Mean nearest-neighbour distance, minimum direct gap and electron affinity computed for a set of films that contain selenium

The mean nearest-neighbour distance, minimum direct gap and electron affinity of 9 films that contain selenium were computed at the PBEsol level with ABINIT. The table below collects the results.

\begin{tabular}{lrrrrr}
\hline
crystal & crystal structure & film & mean nearest-neighbour distance (Å) & minimum direct gap (eV) & electron affinity (eV) \\
\hline
Li2Se(111) & antifluorite & 10.3 Å & 2.55 & 3.17 & 1.440 \\
Ti3Se2O4(001) & – & 7 Å, Se at the surface & 2.03 & 0.63 & 5.570 \\
Zn2SeS(110) & – & 8 Å, S at the surface & 2.32 & 1.91 & 3.933 \\
ZnSe(110) & – & 8 Å, Se at the surface & 2.39 & 1.90 & 3.782 \\
Zn5Se3S2(110) & – & 10 Å, S at the surface & 2.34 & 1.76 & 3.993 \\
Zn2TeSe(110) & – & 8 Å, Te at the surface & 2.43 & 1.64 & 3.376 \\
Zn5Se3O2(110) & – & 10 Å, O at the surface & 2.17 & 0.41 & 4.883 \\
Mg3Te2Se(110) & – & 12 Å, Se at the surface & 2.73 & 0.81 & 4.019 \\
Zn2SeO(110) & – & 8 Å, O at the surface & 2.09 & 0.49 & 4.962 \\
\hline
\end{tabular}

At 2.73 Å, Mg3Te2Se(110) showed the largest mean nearest-neighbour distance of the table. Ti3Se2O4(001) showed the smallest mean nearest-neighbour distance, at 2.03 Å. Mean nearest-neighbour distance and electron affinity tended to move in opposite directions: where the mean nearest-neighbour distance was larger, the electron affinity was mostly smaller. Against this tendency, the electron affinity of Mg3Te2Se(110) (4.019 eV) was larger than that of ZnSe(110) (3.782 eV), even though its mean nearest-neighbour distance was larger (2.73 Å against 2.39 Å).